Calculated electron affinity and band gap for films that contain oxygen

The table lists the electron affinity and band gap of 13 films that contain oxygen. We calculate all values with PBE in CP2K. For the geometry, we rely on a prior relaxation with PBEsol.

```
crystal             crystal structure                    film  electron affinity (eV)  band gap (eV)
Na3VO4(100)                     I-42m                   5.0 Å                     1.9           2.61
ScTaO4(100)                      Cmmm                   6.7 Å                     5.6           1.39
Mg5Zn5Se6O4(11-20)                  –  10 Å, O at the surface                     3.6           1.76
HfSiO4(110)                  I4_1/amd                   4.7 Å                     3.9           4.01
AlHO2(010)                       Pnma                   7.1 Å                     2.6           3.94
SiGeO4(010)                    P2_1/c                   4.3 Å                     5.6           3.18
Zn2SiO4(110)                    I-42d                  12.4 Å                     5.5           2.26
AlInO3(10-10)                P6_3/mmc                  11.3 Å                     4.3           1.35
Mg4ZnO5(110)                     I4/m                  18.9 Å                     2.2           2.48
Li2TaNbO6(010)                   Amm2                   6.6 Å                     3.9           4.01
YGaO3(001)                       C2/m                  12.0 Å                     4.7           1.90
LaY3O6(010)                        Cm                   5.5 Å                     1.4           2.48
TiO2(001)                        Pnma                  18.1 Å                     3.9           2.70
```

In this table, the band gap and the electron affinity show no clear relation.